### Calculated density, Young's modulus and Debye temperature of crystals that contain tin

Using r2SCAN in GPAW, the density, Young's modulus and Debye temperature were calculated for 9 crystals that contain tin, and these values make up the table below.

```
crystal,density (g/cm³),Young's modulus (GPa),elastic Debye temperature (K)
Cs2SnI6 (Fm-3m),4.58,13.97,101.1
MgSnPbTe3 (P3m1),6.51,62.18,204.1
In2CdSnAs2P2 (Fmm2),5.19,78.35,268.1
GeSn (zinc blende),5.55,90.16,277.1
CdSnP2 (I-42d),4.78,82.25,291.5
GeSnS2 (P4/mmm),4.80,90.74,322.8
SiSn (P3m1),4.49,103.15,335.6
Mg2Sn (antifluorite),3.60,87.26,355.1
Be2GeSnP4 (I-4),3.69,148.53,505.2
```

The Debye temperature and the density appear to be inversely linked, since a higher Debye temperature generally comes with a lower density in this set. An example that breaks the trend is GeSn, whose Debye temperature of 277.1 K is higher than the 101.1 K of Cs2SnI6, but whose density of 5.55 g/cm³ is higher than the 4.58 g/cm³ of Cs2SnI6. The two ends of the range of density are MgSnPbTe3, with the highest density of 6.51 g/cm³, and Mg2Sn, with the lowest density of 3.60 g/cm³.